Ionisation energy and band gap of films that contain arsenic

The ionisation energy and band gap given below for 9 films that contain arsenic were obtained from LDA calculations performed with GPAW.

```
crystal          crystal structure                     film  ionisation energy (eV)  band gap (eV)
GaAlAs2(010)                    Cm                    4.0 Å                    5.84          1.851
Al2BiAs(11-20)                 R3m                    4.2 Å                    5.32          1.517
Hg2AsI(11-20)                  R3m                    6.7 Å                    5.64          1.492
LiBeAs(001)                 P4/nmm                   18.2 Å                    3.37          1.026
Al4SbAs3(10-10)                  –  14 Å, Sb at the surface                    4.65          0.607
InBAs2(11-20)                  R3m                    5.7 Å                    4.49          0.403
Al3AsP2(100)                  Imm2                    5.8 Å                    5.66          0.306
Ga2AsP(11-20)                  R3m                    5.9 Å                    5.38          0.189
Al2InAs3(100)                I-4m2                    6.1 Å                    5.31          0.182
```

GaAlAs2(010) shows the largest band gap of all entries, 1.851 eV. At the other end of the range lies Al2InAs3(100), with 0.182 eV. We find no consistent trend linking the band gap to the ionisation energy among the entries listed.